Table of bulk modulus, band gap and transverse speed of sound for crystals that contain tin

In the following table you will find 12 crystals that contain tin together with their bulk modulus, band gap and transverse speed of sound. All of these numbers were calculated with r2SCAN in GPAW.

```
crystal         structure  bulk modulus (GPa)  band gap (eV)  transverse speed of sound (km/s)
LiMgSn       half-Heusler               37.20           0.00                              1.98
Cd2GeSnAsP3            P1               67.07           0.75                              2.60
Na2CdSnSe3S            Cm               32.20           1.34                              1.33
GeSn            NiAs type               59.12           0.00                              1.78
Si7Sn               P-43m               86.34           0.41                              4.45
Na2HgSnSe3S            Cm               24.98           0.82                              1.16
Si3Sn                Cmcm               78.45           0.44                              3.83
ZnBeGeSnP4            I-4               82.33           1.23                              3.66
SiSn          zinc blende               63.58           0.78                              3.07
SnTe            CsCl type               41.00           0.00                              1.12
GeSn                 Pmma               54.06           0.00                              2.47
GeSnS4                I-4               19.55           2.61                              1.87
```

- I find the highest transverse speed of sound for Si7Sn, 4.45 km/s, and the lowest for SnTe, 1.12 km/s.
- Crystals with a higher transverse speed of sound mostly have a higher bulk modulus as well.
- GeSnS4 and SnTe go against this: with 1.87 km/s against 1.12 km/s, GeSnS4 has the higher transverse speed of sound, while its bulk modulus (19.55 GPa) is lower than that of SnTe (41.00 GPa).
- If I take the 3 crystals that contain silicon, their transverse speeds of sound average 3.78 km/s. For the rest of the table the average is 2.00 km/s.